Point defects in crystals that contain antimony: outward shift of the neighbours and maximum shift of a host atom

UPET was used with PET-OMat-S for all entries. The table holds outward shift of the neighbours and maximum shift of a host atom. It covers 11 point defects in crystals that contain antimony.

| crystal | crystal structure | defect | mean outward shift of neighbours (Å) | max. shift of a host atom (Å) |
|---|---|---|---|---|
| TaRuSb | half-Heusler | Sb-on-Ru antisite, cell of 24 atoms | 0.2 | 0.25 |
| Ga4Sb3As | Amm2 | As vacancy, cell of 31 atoms | 0.0 | 0.67 |
| PbBiSbO6 | P312 | O vacancy, cell of 26 atoms | 0.1 | 0.50 |
| In6SbAs5 | P3m1 | Sb-on-In antisite (site 6 of 6), cell of 36 atoms | 0.1 | 0.11 |
| LuNiSb | half-Heusler | Sb-on-Ni antisite, cell of 24 atoms | 0.2 | 0.33 |
| GaBSb2 | R3m | Sb vacancy (next to 1 B and 3 Ga), cell of 27 atoms | −0.4 | 0.68 |
| AlIn2SbAs2 | Imm2 | As-on-Sb antisite, cell of 30 atoms | −0.1 | 0.15 |
| AlInSbP | P3m1 | Sb-on-Al antisite, cell of 36 atoms | 0.2 | 0.27 |
| Hf2GaSb3 | P-4m2 | Sb-on-Hf antisite, cell of 24 atoms | 0.1 | 0.17 |
| Ti3Sb | Pm-3n | Sb vacancy, cell of 31 atoms | 0.0 | 0.05 |
| Ga2In4SbAs5 | P3m1 | Sb-on-Ga antisite (next to 4 As), cell of 36 atoms | 0.2 | 0.27 |

Compare the maximum shift of a host atom with the outward shift of the neighbours. No clear pattern appears. The Sb vacancy in GaBSb2 has the largest maximum shift of a host atom in the table, at 0.68 Å. The Sb vacancy in Ti3Sb has the smallest, at 0.05 Å.